Point defects in crystals that contain iridium and their calculated outward shift of the neighbours, maximum shift of a host atom and defect formation energy

The following table holds 8 point defects in crystals that contain iridium. For each of them the outward shift of the neighbours, maximum shift of a host atom and defect formation energy were calculated with MACE-MPA-0, and the program used was MACE.

\begin{tabular}{lrrrrr}
\hline
crystal & crystal structure & defect & mean outward shift of neighbours (Å) & max. shift of a host atom (Å) & defect formation energy (eV) \\
\hline
CoIr & R-3m & Co-on-Ir antisite, −1.5\% biaxial strain in the (0001) plane, cell of 32 atoms & -0.028 & 0.03 & -0.30 \\
Co2Ir & CdI2 type & Co-on-Ir antisite, cell of 27 atoms & -0.028 & 0.04 & -0.29 \\
SrIrO3 & Cmcm & O vacancy (4-fold site), cell of 29 atoms & -0.092 & 0.10 & 3.74 \\
Al3Rh2Ir & Cmmm & Al-on-Ir antisite, cell of 24 atoms & 0.091 & 0.11 & 2.30 \\
TiAlIr2 & P4/mmm & Ir vacancy, cell of 31 atoms & -0.043 & 0.11 & 2.15 \\
IrO2 & rutile & Ir vacancy, cell of 23 atoms & 0.110 & 0.15 & -0.01 \\
NiPtIr2Si4 & Pm & Si vacancy (site 3 of 4), cell of 31 atoms & -0.009 & 0.15 & 2.31 \\
Ti4Ni3IrSi4 & Pm & Ni vacancy (site 1 of 3), cell of 23 atoms & -0.140 & 0.17 & 2.21 \\
\hline
\end{tabular}

The outward shift of the neighbours ranges from −0.140 Å for the Ni vacancy in Ti4Ni3IrSi4 up to 0.110 Å for the Ir vacancy in IrO2. For these crystals, the outward shift of the neighbours does not rise or fall in any regular way with the defect formation energy.